## Computed values of elastic constant C33, elastic constant C12, elastic constant C11 and density for crystals that contain carbon

We start with 16 crystals that contain carbon. Their elastic constant C33, elastic constant C12, elastic constant C11 and density were calculated with PET-MAD-S 1.6 in UPET, and the table shows the results.

| crystal | structure | C33 (GPa) | C12 (GPa) | C11 (GPa) | density (g/cm³) |
|---|---|---|---|---|---|
| ZrSi2C3 | P3m1 | 388.73 | 77.7 | 344.8 | 4.12 |
| WSi3C4 | P3m1 | 495.30 | 131.2 | 429.1 | 6.03 |
| Nb4VC2N3 | P-6m2 | 665.96 | 115.9 | 485.6 | 7.55 |
| Ti5W3C4 | R3m | 356.45 | 113.5 | 346.6 | 9.12 |
| GeSn5C2 | R3m | 108.85 | 45.1 | 88.8 | 6.46 |
| Sc4C3 | R-3m | 194.10 | 87.5 | 177.1 | 3.18 |
| K4Cd2CS2 | P4/mmm | 38.78 | 16.5 | 31.8 | 3.14 |
| TaSnC2 | P6_3mc | 249.63 | 118.9 | 296.5 | 8.89 |
| Si2GeSnC2 | I-4m2 | 237.62 | 58.5 | 224.5 | 4.92 |
| TiV2C3 | P-3m1 | 414.24 | 109.1 | 443.6 | 5.50 |
| Hf2Mo2C3 | R3m | 406.09 | 150.9 | 378.3 | 11.08 |
| TiAlMo2C2 | P6_3/mmc | 297.48 | 95.0 | 309.4 | 6.59 |
| Zr2Nb3C2N3 | I4mm | 491.39 | 217.4 | 399.8 | 7.52 |
| Si5Ge2SnC4 | P3m1 | 314.78 | 66.0 | 228.0 | 4.38 |
| Hf2Ta3C5 | R-3m | 375.98 | 133.8 | 453.2 | 13.72 |
| Al5PC3 | P6_3mc | 327.12 | 90.6 | 222.9 | 2.82 |

The density ranges from 2.82 g/cm³ for Al5PC3 up to 13.72 g/cm³ for Hf2Ta3C5. A higher elastic constant C12 and a higher density tend to go together in these crystals, even if not every crystal fits the pattern.

Not every pair follows this pattern. Compare Al5PC3 and GeSn5C2: Al5PC3 has the higher elastic constant C12, 90.6 GPa to 45.1 GPa, and still its density, 2.82 g/cm³, is lower than the 6.46 g/cm³ of GeSn5C2. Compare WSi3C4 and Hf2Ta3C5. Their elastic constant C12 is very similar, 131.2 GPa against 133.8 GPa, while the density is 6.03 g/cm³ for WSi3C4 and 13.72 g/cm³ for Hf2Ta3C5.